Overview of formation energy, lattice parameter a and density in crystals of space group P6/mmm that contain selenium

The table lists the formation energy, lattice parameter a and density of 6 crystals of space group P6/mmm that contain selenium, calculated with PBE in VASP. The column for mean atomic mass is derived from the formula alone. The results say nothing about whether all of these crystals can be made, and some of them exist only on paper.

| crystal | formation energy (eV/atom) | mean atomic mass (u) | a (Å) | density (g/cm³) |
|---|---|---|---|---|
| Cs2Cd3As2Se | 0.0318 | 104 | 8.640 | 2.787 |
| Cs2Cd3P2Se | 0.0088 | 93 | 8.228 | 2.783 |
| Cs2Cd3SeN2 | 0.1474 | 89 | 6.998 | 3.932 |
| Cs2Mg3SeN2 | -0.3180 | 56 | 6.634 | 2.754 |
| Cs2Mn3SeN2 | 0.1000 | 67 | 6.488 | 3.391 |
| Cs2Zn3SeN2 | -0.1623 | 71 | 6.332 | 3.803 |

Of all entries, Cs2Cd3As2Se has the largest lattice parameter a, 8.640 Å, and Cs2Zn3SeN2 the smallest, 6.332 Å. In this table, lattice parameter a and mean atomic mass tend to rise together. Compare Cs2Mg3SeN2 and Cs2Zn3SeN2: the lattice parameter a is 6.634 Å for Cs2Mg3SeN2 and 6.332 Å for Cs2Zn3SeN2, yet the mean atomic mass of Cs2Mg3SeN2, 56 u, is lower than that of Cs2Zn3SeN2, 71 u. The mean lattice parameter a is 7.955 Å among the 3 crystals that contain cadmium and 6.485 Å among the others.